# Table of formation energy, volume per atom and bulk modulus for crystals of three elements

Calculated with PBEsol in the unnamed plane-wave code, the formation energy, volume per atom and bulk modulus of 9 crystals of three elements are collected in the table below.

| crystal | formation energy (eV/atom) | volume per atom (Å³) | bulk modulus (GPa) |
|---|---|---|---|
| Al4Sb3As (Pm-3m) | 0.0089 | 21.890 | 72 |
| Lu4Se3S (Pm-3m) | −1.6877 | 20.725 | 98 |
| Al2AsP (P-3m1) | −0.3301 | 16.909 | 100 |
| Li9Sb2As (Immm) | −0.6665 | 16.102 | 35 |
| Pt6SiGe2 (P-62m) | −0.4871 | 14.897 | 218 |
| AlCuRu2 (Heusler) | −0.0599 | 12.848 | 230 |
| NbSiC2 (R3m) | 0.1268 | 12.144 | 201 |
| Nb5MoN6 (P-31m) | −1.0971 | 10.470 | 339 |
| B4PN3 (P3m1) | −0.6971 | 7.128 | 253 |

The largest volume per atom in the table belongs to Al4Sb3As (21.890 Å³), the smallest to B4PN3 (7.128 Å³). The table shows a tendency for a larger volume per atom to go along with a lower bulk modulus. Not every pair follows this. For Lu4Se3S, the volume per atom is larger than for Li9Sb2As (20.725 Å³ against 16.102 Å³), but the bulk modulus is higher (98 GPa against 35 GPa). Of the crystals in the table, 3 contain arsenic. Their mean volume per atom is 18.300 Å³, while the remaining ones average 13.035 Å³.